Calculated minimum direct gap and volume per atom for crystals that contain nitrogen

For 12 crystals that contain nitrogen, the minimum direct gap and volume per atom given here were computed with N12, using VASP 6.6.1. The column of mean atomic masses is derived from the formulas and is independent of the calculations.

```
crystal          mean atomic mass (u)  minimum direct gap (eV)  volume per atom (Å³)
AlN (rock salt)                  20.5                    5.982                   8.0
AlN (NiAs type)                  20.5                    5.430                   8.2
Mg2PN3 (Cmc2_1)                  20.3                    4.638                  10.5
AlN (wurtzite)                   20.5                    4.496                  10.1
AlN (R3m)                        20.5                    4.415                  10.1
CuBC4N4 (P-43m)                  17.8                    3.572                  15.5
GeN2 (Pa-3)                      33.5                    3.167                   8.4
GaN (rock salt)                  41.9                    2.879                   9.2
PtN2 (Pa-3)                      74.4                    1.707                   9.2
Ga6AsN5 (P31m)                   46.9                    1.244                  12.7
BaMg2N2 (P-3m1)                  42.8                    1.161                  15.3
AlGaInN3 (P3m1)                  42.3                    1.035                  12.2
```

On the whole, the minimum direct gap runs against the mean atomic mass. Where the mean atomic mass is higher, the minimum direct gap is usually smaller. Not every pair follows it, however. For AlN (rock salt) the mean atomic mass is 20.5 u and for CuBC4N4 it is 17.8 u, so AlN (rock salt) has the higher mean atomic mass, but its minimum direct gap of 5.982 eV is larger than the 3.572 eV found for CuBC4N4. A similar exception holds for PtN2 compared with AlGaInN3: with 74.4 u against 42.3 u, PtN2 has the higher mean atomic mass, but its minimum direct gap is larger, at 1.707 eV as opposed to 1.035 eV for AlGaInN3. The minimum direct gap ranges from 1.035 eV for AlGaInN3 to 5.982 eV for AlN (rock salt).